### Density, formation energy and mean nearest-neighbour distance of crystals that contain silicon

The table below collects the density, formation energy and mean nearest-neighbour distance for 11 crystals that contain silicon, computed with MACE-MPA-0 in MACE. The mean atomic mass column isn't a calculated result, since it simply follows from the formula.

```
crystal        structure  mean atomic mass (u)  density (g/cm³)  formation energy (eV/atom)  mean nearest-neighbour distance (Å)
Ti3TaSi8            Pmm2                  45.8             5.28                       −0.52                                 2.50
TaWSi4              C2/m                  79.5             9.46                       −0.38                                 2.63
ZrHfCo2Ni2Si4       C222                  61.7             7.54                       −0.78                                 2.38
Ti7NiSi8              Cm                  38.7             4.43                       −0.66                                 2.43
Si4Sn5C7            P3m1                  49.4             5.57                        0.80                                 2.05
TiTaSi4             F222                  56.9             6.57                       −0.51                                 2.57
Ca2SiGeO6          Fm-3m                  27.7             4.58                       −2.63                                 1.97
NaScSi2O6           C2/c                  22.0             3.08                       −3.06                                 1.75
SiSb12O20            I23                  54.8             5.91                       −1.56                                 1.97
Zn2SiGeP4             Pc                  44.4             3.66                       −0.27                                 2.31
Nb3Si             P4_2/n                  76.7             7.45                       −0.47                                 2.60
```

Broadly, crystals with a higher mean atomic mass also have a higher density, though not every pair follows this. One exception is Zn2SiGeP4 against Ca2SiGeO6: Zn2SiGeP4 has the higher mean atomic mass (44.4 u against 27.7 u), yet its density is lower, 3.66 g/cm³ against 4.58 g/cm³.

Because density is mean atomic mass over volume per atom, heavier atoms can be offset by more space. That is what happens for Zn2SiGeP4: its volume per atom is 20.15 Å³, against 10.05 Å³ for Ca2SiGeO6, so it is the less dense of the two. Of all the crystals here, TaWSi4 gives the highest density, 9.46 g/cm³, and NaScSi2O6 the lowest density, 3.08 g/cm³. If we take just the 3 crystals that contain tantalum, their density averages 7.10 g/cm³, against 5.28 g/cm³ for the other crystals.